Listed in the table are the density, mean nearest-neighbour distance and Drude plasma energy of 18 crystals that contain titanium, computed with PBEsol using the VASP 6.6.1 code.

| crystal | structure | density (g/cm³) | mean nearest-neighbour distance (Å) | Drude plasma energy (eV) |
|---|---|---|---|---|
| TiIn3 | Imm2 | 7.7 | 2.97 | 4.2 |
| TiIn2 | I4/mmm | 7.5 | 2.93 | 3.3 |
| TiTa3 | Cmmm | 14.1 | 2.82 | 6.6 |
| TiTaNb2 | P4mm | 10.0 | 2.81 | 7.0 |
| LiTi | P4/nmm | 2.5 | 2.76 | 3.9 |
| TiAl3 | Pmmm | 3.4 | 2.71 | 4.0 |
| TiW4 | C2/m | 16.7 | 2.71 | 6.0 |
| TiNbAl4 | Amm2 | 4.4 | 2.70 | 4.1 |
| TiPd2 | I4/mmm | 9.7 | 2.65 | 4.5 |
| TiAlAgRu | I-4m2 | 7.9 | 2.64 | 4.3 |
| TiMo | P2_1/m | 7.7 | 2.63 | 5.3 |
| TiMoSi4 | C2/m | 5.2 | 2.61 | 4.7 |
| Ti3MoSi2 | P-3m1 | 5.7 | 2.56 | 3.4 |
| TiTaSi2 | P4/mmm | 7.2 | 2.53 | 4.4 |
| TiTaNbSi3 | I4mm | 6.9 | 2.52 | 4.8 |
| Ti2AlC | R-3m | 4.1 | 2.29 | 3.6 |
| Hf2TiN3 | Immm | 11.5 | 2.19 | 7.5 |
| Ti2VCN2 | I4mm | 5.6 | 2.06 | 5.6 |

Of all the crystals in the table, Hf2TiN3 has the highest Drude plasma energy, at 7.5 eV, and TiIn2 the lowest Drude plasma energy, at 3.3 eV. As a rule, though not without exceptions, the crystals whose density is higher also have a higher Drude plasma energy. Look at TiAlAgRu and Ti2VCN2 to see that the rule is not strict: TiAlAgRu has a higher density (7.9 g/cm³ against 5.6 g/cm³), but a lower Drude plasma energy (4.3 eV against 5.6 eV). Compare Ti3MoSi2 and Ti2VCN2. Their density is very similar, 5.7 g/cm³ against 5.6 g/cm³, while the Drude plasma energy is 3.4 eV for Ti3MoSi2 and 5.6 eV for Ti2VCN2.